## Computed values of formation energy, lattice parameter a and density for crystals of space group P2_13

For 10 crystals of space group P2_13, the formation energy, lattice parameter a and density were calculated with SevenNet-0 in SevenNet, and the results are collected in the following table. The column of mean atomic masses is derived from the formulae and does not depend on the calculations.

```
crystal  mean atomic mass (u)  formation energy (eV/atom)  a (Å)  density (g/cm³)
PdGe                       90                      -0.423   5.07            9.125
PdSeS                      72                      -0.238   6.08            6.420
PdSi                       67                      -0.492   4.87            7.735
NiGe                       66                      -0.198   4.70            8.377
RuSi                       65                      -0.678   4.70            8.276
NiSi                       43                      -0.452   4.51            6.276
AlNi                       43                      -0.644   4.62            5.787
FeSi                       42                      -0.567   4.45            6.335
MnSi                       42                      -0.494   4.53            5.949
CrSi                       40                      -0.397   4.60            5.482
```

The lattice parameter a tends to be larger where the mean atomic mass is higher. Comparison of NiSi with CrSi shows a departure from this pattern. The mean atomic mass of NiSi is higher (43 u compared with 40 u), whereas its lattice parameter a is smaller (4.51 Å compared with 4.60 Å). The lattice parameter a ranges from 4.45 Å for FeSi to 6.08 Å for PdSeS. Of the crystals listed, 3 contain palladium. Their mean lattice parameter a is 5.34 Å, against 4.59 Å for the others.